Outward shift of the neighbours, density of states near the Fermi level, defect formation energy and maximum atomic spin moment computed for manganese vacancies

The following table gives calculated outward shift of the neighbours, density of states near the Fermi level, defect formation energy and maximum atomic spin moment for 8 manganese vacancies. The calculations used PBE and were carried out with VASP 6.6.1.

| crystal | crystal structure | defect | mean outward shift of neighbours (Å) | DOS within 0.4 eV of the Fermi level (states/eV per atom) | defect formation energy (eV) | max. spin moment of an atom (μB) |
|---|---|---|---|---|---|---|
| MnCuAs | P4/nmm | Mn vacancy, cell of 23 atoms | −0.03 | 0.36 | −0.1 | 3.523 |
| MnZn3 | P4/mmm | Mn vacancy, cell of 31 atoms | −0.03 | 0.46 | 0.5 | 3.130 |
| MnZn | CsCl type | Mn vacancy, cell of 31 atoms | −0.17 | 0.59 | 0.5 | 3.583 |
| Mg2Mn2N | P4/mmm | Mn vacancy (10-fold site), cell of 29 atoms | 0.04 | 0.66 | 1.5 | 3.721 |
| MnInNi2 | Heusler | Mn vacancy, cell of 31 atoms | 0.05 | 0.71 | 1.4 | 3.599 |
| NbMn2Al | Heusler | Mn vacancy, cell of 31 atoms | −0.06 | 0.73 | 1.4 | 1.919 |
| MnPt3 | Cu3Au type | Mn vacancy, cell of 31 atoms | −0.03 | 0.89 | 2.2 | 3.850 |
| La2MnFeSi2 | P-4m2 | Mn vacancy, cell of 23 atoms | −0.24 | 0.92 | 1.0 | 2.474 |

Of the crystals listed, the Mn vacancy in La2MnFeSi2 has the highest density of states near the Fermi level (0.92 states/eV per atom) and the Mn vacancy in MnCuAs the lowest (0.36 states/eV per atom). Crystals with a higher defect formation energy tend to have a higher density of states near the Fermi level as well, although the relation is not strict. The tendency does not hold for the Mn vacancy in Mg2Mn2N and the Mn vacancy in La2MnFeSi2. Although the defect formation energy of the Mn vacancy in Mg2Mn2N is higher (1.5 eV compared with 1.0 eV), its density of states near the Fermi level, 0.66 states/eV per atom, is lower than that of the Mn vacancy in La2MnFeSi2, 0.92 states/eV per atom.

Defect energies are given for neutral defects, with atoms exchanged with the pure elements.